Computed density of states near the Fermi level and Fermi velocity, crystals of two elements

The table lists the density of states near the Fermi level and Fermi velocity of 16 crystals of two elements, calculated with revPBE in ABINIT 10.8.3. Structures: relaxed with PBE before the calculations reported here. Only the mean atomic mass is taken from the formula. The calculations do not supply it.

```
crystal             DOS within 0.2 eV of the Fermi level (states/eV per atom)  mean Fermi velocity (×10⁵ m/s)  mean atomic mass (u)
CaSi (zinc blende)                                                       3.35                            1.22                  34.1
LuHf (WC type)                                                           1.25                            2.82                 176.7
HfMn (WC type)                                                           0.91                            2.83                 116.7
ZrHf (WC type)                                                           0.90                            3.15                 134.9
HfAl (WC type)                                                           1.12                            3.66                 102.7
HfGa (WC type)                                                           1.08                            3.80                 124.1
TiW (Cmmm)                                                               1.40                            3.96                 115.9
TiW (P4/mmm)                                                             1.12                            4.07                 115.9
Cu3Pd (Cu3Au type)                                                       0.38                            6.25                  74.3
TiRu (CsCl type)                                                         0.26                            6.59                  74.5
GePb (zinc blende)                                                       0.19                            7.78                 139.9
Au3Pd (Cu3Au type)                                                       0.33                            8.23                 174.3
CaSi (NiAs type)                                                         0.36                            9.25                  34.1
LiAg (CsCl type)                                                         0.29                           10.20                  57.4
BAs (NiAs type)                                                          0.32                           11.18                  42.9
BAs (rock salt)                                                          0.39                           12.43                  42.9
```

Crystals with a higher density of states near the Fermi level mostly have a lower Fermi velocity. The tendency does not hold for BAs (rock salt) against TiRu. With a density of states near the Fermi level of 0.39 states/eV per atom against 0.26 states/eV per atom, BAs (rock salt) still has a Fermi velocity of 12.43 ×10⁵ m/s, which is higher than the 6.59 ×10⁵ m/s of TiRu.

Likewise, TiW (Cmmm) has a higher density of states near the Fermi level than HfMn, 1.40 states/eV per atom compared with 0.91 states/eV per atom, and still its Fermi velocity is higher, 3.96 ×10⁵ m/s compared with 2.83 ×10⁵ m/s. BAs (rock salt) has the highest Fermi velocity in the table, 12.43 ×10⁵ m/s. CaSi (zinc blende) has the lowest Fermi velocity, 1.22 ×10⁵ m/s. The 5 crystals that contain hafnium have a mean Fermi velocity of 3.25 ×10⁵ m/s, the others one of 7.38 ×10⁵ m/s.